Listed below are the net spin moments per atom of 9 crystals of three elements, as calculated with PBEsol using GPAW 26.7.0. Mean atomic masses were obtained from the chemical formulas rather than from the calculations.

```
crystal	structure	mean atomic mass (u)	net moment per atom (μB)
FePt2Mo	P4/mmm	135.49	0.8
MnCdTe2	R3m	105.64	1.2
Fe3Ge2Pb	P6/mmm	86.67	0.6
Ce2AsO2	I4/mmm	77.43	0.2
MnCoS2	P-3m1	44.50	0.5
CoNi3O4	P2/m	37.38	0.1
NaFeO2	C2/m	27.71	0.0
TiVO4	Pmn2_1	27.13	0.2
Al2CoO4	spinel	25.27	0.0
```

The mean net spin moment per atom amounts to 0.1 μB for the 5 crystals that contain oxygen and to 0.8 μB for all other crystals in the table. The mean atomic masses and net spin moments per atom in the table are broadly correlated: crystals with a higher mean atomic mass mostly show a larger net spin moment per atom. Counter to this tendency, the net spin moment per atom of CoNi3O4 (0.1 μB) is smaller than that of TiVO4 (0.2 μB), even though the mean atomic mass of CoNi3O4 is higher (37.38 u vs 27.13 u).